We calculate the densities of 11 crystals of space group R3m that contain phosphorus with LDA, using Quantum ESPRESSO, and collect the results in the table below. The mean atomic mass does not come from the calculations. It follows from the formula.

\begin{tabular}{lrr}
\hline
crystal & density (g/cm³) & mean atomic mass (u) \\
\hline
In2Ni3PBr & 7.77 & 73.80 \\
Ga5PbP4 & 5.33 & 67.97 \\
In4AsP3 & 5.14 & 78.39 \\
Ga4InP5 & 4.43 & 54.86 \\
Al2Ga3As2P3 & 4.06 & 50.59 \\
AlB3As2P2 & 3.92 & 33.90 \\
Al5As3P2 & 3.27 & 42.16 \\
Al3InP4 & 3.14 & 39.96 \\
Al2PN & 2.81 & 24.74 \\
Al4AsP3 & 2.78 & 34.47 \\
LiAlPBr & 2.66 & 36.20 \\
\hline
\end{tabular}

The table shows a tendency for the mean atomic mass to increase with the density. A comparison of AlB3As2P2 and Al3InP4 runs against this tendency. AlB3As2P2 has the higher density of the two (3.92 g/cm³ against 3.14 g/cm³), while its mean atomic mass (33.90 u) is lower than that of Al3InP4 (39.96 u). The crystal Al3InP4 is less dense than AlB3As2P2 even though its atoms are heavier. The reason is that they take up more room, 21.132 Å³ per atom against 14.362 Å³, and density is the mean atomic mass divided by the volume per atom. Al2PN and LiAlPBr also depart from the tendency. Al2PN has the higher density of the two, at 2.81 g/cm³ against 2.66 g/cm³, yet its mean atomic mass of 24.74 u is lower than the 36.20 u of LiAlPBr. Here the heavier atoms of LiAlPBr do not make it denser than Al2PN. They occupy 22.575 Å³ each against 14.623 Å³, and with density defined as mean atomic mass over volume per atom, this explains why LiAlPBr is less dense. Averaging over the 7 crystals that contain aluminium, we obtain a density of 3.23 g/cm³. The remaining crystals average 5.67 g/cm³. The density is highest for In2Ni3PBr, at 7.77 g/cm³, and lowest for LiAlPBr, at 2.66 g/cm³.